## Crystals that contain cobalt: formation energy and degree of spin polarisation near the Fermi level

Here 9 crystals that contain cobalt are compared by their formation energy and degree of spin polarisation near the Fermi level, each value calculated with PBE as implemented in VASP.

| crystal | structure | formation energy (eV/atom) | degree of spin polarisation (%) |
|---|---|---|---|
| Ti4Co5Ni | P4/mmm | -0.31 | 9.50 |
| CrCoSi2 | P2_1 | -0.41 | 16.15 |
| AlCo6Mo | P-6m2 | -0.09 | 60.76 |
| Co4NiRh2 | Imm2 | 0.05 | 33.29 |
| CoPd3 | Cu3Au type | 0.05 | 68.35 |
| SrCo2SeC | I4mm | -0.29 | 2.74 |
| Fe6Co | C2/m | -0.01 | 22.84 |
| Ga2Fe3Co3Ir2 | P4mm | -0.17 | 33.51 |
| Co2Ag3 | R-3m | 0.37 | 69.29 |

Degree of spin polarisation near the Fermi level and formation energy tend to move together here, a higher degree of spin polarisation near the Fermi level mostly coming with a higher formation energy. Compare CrCoSi2 with SrCo2SeC. With 16.15 % against 2.74 %, CrCoSi2 has the higher degree of spin polarisation near the Fermi level, and still its formation energy is lower: -0.41 eV/atom against -0.29 eV/atom.

Turning to AlCo6Mo and Co4NiRh2, we meet another exception. The degree of spin polarisation near the Fermi level is higher for AlCo6Mo (60.76 %) than for Co4NiRh2 (33.29 %), yet the formation energy of AlCo6Mo is lower, at -0.09 eV/atom compared with 0.05 eV/atom for Co4NiRh2. Similar degree of spin polarisation near the Fermi level does not guarantee similar formation energy, as CoPd3 (68.35 %, 0.05 eV/atom) and Co2Ag3 (69.29 %, 0.37 eV/atom) show. Of all entries, Co2Ag3 shows the highest formation energy (0.37 eV/atom), while CrCoSi2 shows the lowest (-0.41 eV/atom).